The table brings together 7 crystals of space group P1 and their shear modulus, effective hole mass and bulk modulus, every figure the result of a calculation with PBEsol, run in the unnamed code.

| crystal | shear modulus (GPa) | hole mass (mₑ) | bulk modulus (GPa) |
|---|---|---|---|
| AlGa3In2N6 | 88 | 0.401 | 171.85 |
| Cd2SiGeAsP3 | 36 | 0.188 | 73.97 |
| AlGaCu2SeS3 | 35 | 0.406 | 84.75 |
| Zn2Cd4Te5S | 17 | 0.161 | 46.50 |
| MgZnCd2Te3Se | 16 | 0.225 | 44.29 |
| Li2ZnGeTe2Se2 | 13 | 0.344 | 32.83 |
| SiGeSn2O8 | 12 | 1.454 | 20.57 |

Of all the crystals here, AlGa3In2N6 has the highest bulk modulus, at 171.85 GPa, and SiGeSn2O8 the lowest bulk modulus, at 20.57 GPa. On the whole, crystals with a higher bulk modulus also have a higher shear modulus, though the rule is not strict. One pair that breaks the pattern is AlGaCu2SeS3 and Cd2SiGeAsP3. Although AlGaCu2SeS3 has a higher bulk modulus (84.75 GPa, compared with 73.97 GPa for Cd2SiGeAsP3), its shear modulus is lower (35 GPa, compared with 36 GPa). The 3 crystals that contain tellurium have a mean bulk modulus of 41.21 GPa, against 87.78 GPa for the rest.